**Computed elastic constant C44, Poisson's ratio and elastic constant C11 of crystals that contain aluminium**

The table lists the elastic constant C44, Poisson's ratio and elastic constant C11 of 11 crystals that contain aluminium, calculated with PET-OMat-S in UPET 0.3.1.

| crystal | structure | C44 (GPa) | Poisson's ratio | C11 (GPa) |
|---|---|---|---|---|
| TaAlCoRu | P4mm | 86 | 0.3174 | 286.06 |
| Sr4Al3GaSi4H4 | P3m1 | 43 | 0.1772 | 136.77 |
| Y2AlInN4 | P-4m2 | 54 | 0.3316 | 214.67 |
| Ti6AlNi | Pm-3 | 35 | 0.3238 | 199.97 |
| ZrAl3 | I4/mmm | 77 | 0.1978 | 191.60 |
| AlGa5Sb3P3 | R3 | 24 | 0.2745 | 97.34 |
| Al2AgAsSe2 | I-4m2 | 28 | 0.3138 | 95.32 |
| AlIn2Sb2P | P3m1 | 20 | 0.2794 | 78.89 |
| AlCo6P4 | P-6m2 | 65 | 0.3314 | 338.77 |
| Al3GaIn2P6 | P3m1 | 34 | 0.2658 | 127.16 |
| Al4PN3 | P3m1 | 75 | 0.2639 | 239.42 |

Elastic constant C11: maximum 338.77 GPa (AlCo6P4), minimum 78.89 GPa (AlIn2Sb2P). Crystals with a higher elastic constant C44 mostly have a higher elastic constant C11 as well. Counterexample: ZrAl3 and Y2AlInN4. Elastic constant C44: 77 GPa and 54 GPa. Elastic constant C11: 191.60 GPa and 214.67 GPa. So ZrAl3 has the higher elastic constant C44 and yet the lower elastic constant C11. Of the crystals, 3 contain gallium. Their mean elastic constant C11 is 120.42 GPa, against 205.59 GPa for the others.